Below are the distance to the site's neighbours and change in volume per atom for 7 point defects in crystals that contain sulfur, calculated with PET-OMat-S as implemented in UPET.

\begin{tabular}{lrrrr}
\hline
crystal & crystal structure & defect & mean distance to neighbours (Å) & change in volume (\%) \\
\hline
CdBiS2Br & C2/m & Sb-doped, cell of 30 atoms & 2.8949 & 3.0 \\
Pb3SeS2 & P2/m & Bi-doped, cell of 24 atoms & 3.1479 & 2.6 \\
ZnCd3Se2S2 & Pmm2 & 25\% As & 2.6097 & 1.9 \\
PtS & P4\_2/mmc & 2.78\% As, −0.75\% biaxial strain in the (001) plane & 2.3744 & 0.3 \\
CdS & zinc blende & In-doped, cell of 32 atoms & 2.5256 & 0.3 \\
HgS & zinc blende & Ga-doped, cell of 54 atoms & 2.3585 & -0.8 \\
CuInS2 & I-42d & 12.5\% Li & 2.4147 & -1.6 \\
\hline
\end{tabular}

- Crystals with a larger change in volume per atom tend to have a larger distance to the site's neighbours as well, though the trend is not strict.
- One pair that goes against the trend is Sb-doped CdBiS2Br and Bi-doped Pb3SeS2. The change in volume per atom is 3.0 % for Sb-doped CdBiS2Br and 2.6 % for Bi-doped Pb3SeS2, while the distance to the site's neighbours is 2.8949 Å and 3.1479 Å, so the distance to the site's neighbours of Sb-doped CdBiS2Br is smaller despite its larger change in volume per atom.
- Bi-doped Pb3SeS2 has the largest distance to the site's neighbours in the table at 3.1479 Å, while Ga-doped HgS has the smallest at 2.3585 Å.